# Computed maximum shift of a host atom and defect formation energy for point defects in crystals that contain ruthenium

All values in the table were calculated with PET-OMAD-S using UPET. They cover the maximum shift of a host atom and defect formation energy of 16 point defects in crystals that contain ruthenium.

\begin{tabular}{lrrrr}
\hline
crystal & crystal structure & defect & max. shift of a host atom (Å) & defect formation energy (eV) \\
\hline
LaRu4P12 & Im-3 & Xe interstitial, cell of 35 atoms & 1.349 & 10.378 \\
Ru & fcc & Ru interstitial, cell of 37 atoms & 1.057 & 6.770 \\
RuWN2 & P3m1 & C interstitial, cell of 33 atoms & 0.586 & 5.504 \\
RuO2 & P4\_2/mnm & O interstitial, cell of 25 atoms & 0.688 & 4.366 \\
Ti5Ru4W & P4/mmm & Ti vacancy (site 1 of 3), cell of 39 atoms & 0.132 & 3.834 \\
PtRu3 & Cu3Au type & Pt vacancy, cell of 31 atoms & 0.038 & 3.392 \\
NiRuSiGe & P2\_1 & Si-on-Ru antisite, cell of 32 atoms & 0.270 & 2.893 \\
RuMo & WC type & Mo vacancy, cell of 35 atoms & 0.059 & 2.684 \\
Al3Rh2Ru & P4/mmm & B interstitial, cell of 25 atoms & 0.489 & 1.894 \\
NbAl2Ru3 & Cmmm & B interstitial, cell of 25 atoms & 0.445 & 1.595 \\
Al3Ru4Mo & I4/mmm & Ru-on-Mo antisite, cell of 32 atoms & 0.009 & 1.397 \\
Al4CuRu & I422 & Cu vacancy, cell of 23 atoms & 0.045 & 1.016 \\
AlRu & CsCl type & B interstitial, cell of 33 atoms & 0.475 & 0.903 \\
AlGaRu2 & P4/mmm & Ru vacancy, cell of 31 atoms & 0.018 & 0.830 \\
TiTaRu2 & P4/mmm & Ta-on-Ru antisite, cell of 32 atoms & 0.064 & 0.817 \\
TaRu3 & Cu3Au type & Ru-on-Ta antisite, cell of 32 atoms & 0.052 & 0.683 \\
\hline
\end{tabular}

Crystals with a higher defect formation energy tend to have a larger maximum shift of a host atom as well. The trend does not hold for the Pt vacancy in PtRu3 compared with the B interstitial in AlRu. With a defect formation energy of 3.392 eV against 0.903 eV, the Pt vacancy in PtRu3 still has the smaller maximum shift of a host atom, 0.038 Å against 0.475 Å. The maximum shift of a host atom ranges from 0.009 Å for the Ru-on-Mo antisite in Al3Ru4Mo to 1.349 Å for the Xe interstitial in LaRu4P12.